### Calculated mean nearest-neighbour distance and surface energy of films with (11-20) faces

The following 12 films with (11-20) faces were calculated with MACE-MPA-0, using MACE 0.3.16. For each crystal the table shows the mean nearest-neighbour distance and surface energy.

\begin{tabular}{lrrrr}
\hline
crystal & crystal structure & film & mean nearest-neighbour distance (Å) & surface energy (J/m²) \\
\hline
Hg2TeSe(11-20) & P3m1 & 6.9 Å & 2.7068 & 0.1 \\
RbPb2AsBr2(11-20) & P-6m2 & 4.3 Å & 2.9992 & 0.2 \\
SrMgTeSe(11-20) & R3m & 4.3 Å & 2.7256 & 0.4 \\
AlSb(11-20) & wurtzite & 4.4 Å & 2.6527 & 0.4 \\
ZnS(11-20) & P6\_3mc & 5.8 Å & 2.3020 & 0.4 \\
AlInCu2O4(11-20) & P-3m1 & 7.8 Å & 1.8922 & 0.7 \\
InNiAg(11-20) & P3m1 & 6.6 Å & 2.6947 & 0.8 \\
AlGaO3(11-20) & R3m & 6.2 Å & 1.8421 & 1.2 \\
Ga3AlN4(11-20) & P3m1 & 6.4 Å & 1.8751 & 1.7 \\
Cu2Pt(11-20) & P-3m1 & 4.0 Å & 2.5015 & 1.7 \\
HfNbCrN3(11-20) & P3m1 & 7.9 Å & 2.0820 & 2.0 \\
BN(11-20) & wurtzite & 8.9 Å & 1.5131 & 2.8 \\
\hline
\end{tabular}

Looking at the surface energy column, the largest value is 2.8 J/m² for BN(11-20) and the smallest is 0.1 J/m² for Hg2TeSe(11-20). The surface energy and the mean nearest-neighbour distance tend to move in opposite directions here: a higher surface energy usually comes with a smaller mean nearest-neighbour distance. InNiAg(11-20) and ZnS(11-20) go against this trend. InNiAg(11-20) has the higher surface energy of the two (0.8 J/m² against 0.4 J/m²), yet its mean nearest-neighbour distance (2.6947 Å) is larger than that of ZnS(11-20) (2.3020 Å). Cu2Pt(11-20) and AlInCu2O4(11-20) do not follow the tendency either. Although the surface energy of Cu2Pt(11-20) is higher (1.7 J/m² versus 0.7 J/m²), Cu2Pt(11-20) has a mean nearest-neighbour distance that is larger than that of AlInCu2O4(11-20), 2.5015 Å versus 1.8922 Å. The 3 crystals that contain nitrogen have a mean surface energy of 2.2 J/m², compared with 0.7 J/m² for the others.